For 10 crystals of space group P-1, the table gives minimum direct gaps as calculated with r2SCAN in VASP. All structures come from an earlier relaxation with PBEsol, a different method. Only the formula is needed for the mean atomic mass, so this column is not a calculated result.

\begin{tabular}{lrr}
\hline
crystal & mean atomic mass (u) & minimum direct gap (eV) \\
\hline
Y6NiI10 & 109 & 0.6 \\
Al2Fe3Si3 & 38 & 0.4 \\
TaVO5 & 45 & 2.1 \\
Ca2MgBi2H4O10 & 36 & 1.9 \\
Ca2MgSb2H4O10 & 27 & 3.4 \\
NaMn3CrO8 & 28 & 0.8 \\
CsSb2Se4 & 99 & 1.5 \\
VCdBiO6 & 52 & 1.2 \\
Ca2MgAs2H4O10 & 22 & 4.8 \\
Ca2MgP2H4O10 & 17 & 6.5 \\
\hline
\end{tabular}

Ca2MgP2H4O10 shows the largest minimum direct gap here (6.5 eV), Al2Fe3Si3 the smallest (0.4 eV). The mean atomic mass and the minimum direct gap tend to move in opposite directions: a crystal whose mean atomic mass is higher usually has a smaller minimum direct gap.

Against the trend, the minimum direct gap of TaVO5 (2.1 eV) is larger than that of NaMn3CrO8 (0.8 eV), even though the mean atomic mass of TaVO5 is higher, 45 u against 28 u. Taking the 4 crystals that contain calcium as one group, their mean minimum direct gap is 4.2 eV, against 1.1 eV for the rest.